For 15 films with (100) faces, the work function, density of states near the Fermi level and surface energy given here were obtained from calculations with PBE, performed in SIESTA.

| crystal | crystal structure | film | work function (eV) | DOS within 0.2 eV of the Fermi level (states/eV per atom) | surface energy (J/m²) |
|---|---|---|---|---|---|
| TiCd(100) | P4/nmm | 7.2 Å | 3.192 | 1.4 | 1.517 |
| Ta4NiRu(100) | I422 | 6.3 Å | 3.428 | 1.0 | 2.883 |
| FeNi(100) | C2/m | 8.3 Å | 4.663 | 1.0 | 2.205 |
| Ni2PI(100) | Pmn2_1 | 5.2 Å | 4.993 | 1.0 | 0.356 |
| Ti2AlAs(100) | Imm2 | 5.1 Å | 3.431 | 1.0 | 1.482 |
| YSi(100) | Cmcm | 8.6 Å | 3.154 | 0.9 | 1.708 |
| ReW4(100) | C2/m | 12.9 Å | 3.965 | 0.8 | 3.713 |
| TiAl3(100) | I4/mmm | 5.8 Å | 4.104 | 0.7 | 1.791 |
| TiSiGe(100) | Fdd2 | 4.9 Å | 4.517 | 0.5 | 1.169 |
| NiPdSiGe(100) | Pmn2_1 | 8.4 Å | 4.423 | 0.4 | 1.417 |
| Zn2Al5(100) | C2/m | 9.4 Å | 3.620 | 0.4 | 0.998 |
| ZrTiN2(100) | C2/m | 6.7 Å | 2.344 | 0.4 | 1.358 |
| Ni2SiGe(100) | Pmn2_1 | 10.2 Å | 4.483 | 0.4 | 1.715 |
| NiPdSi2(100) | Pmn2_1 | 10.2 Å | 4.500 | 0.4 | 1.610 |
| TaWN2(100) | Imm2 | 8.8 Å | 4.081 | 0.4 | 2.411 |

No evident connection between the work function and the surface energy can be discerned in these data. The 6 crystals that contain nickel have a mean work function of 4.415 eV, while the remaining crystals have a mean of 3.601 eV. The values of the work function span the interval between 2.344 eV, found for ZrTiN2(100), and 4.993 eV, found for Ni2PI(100).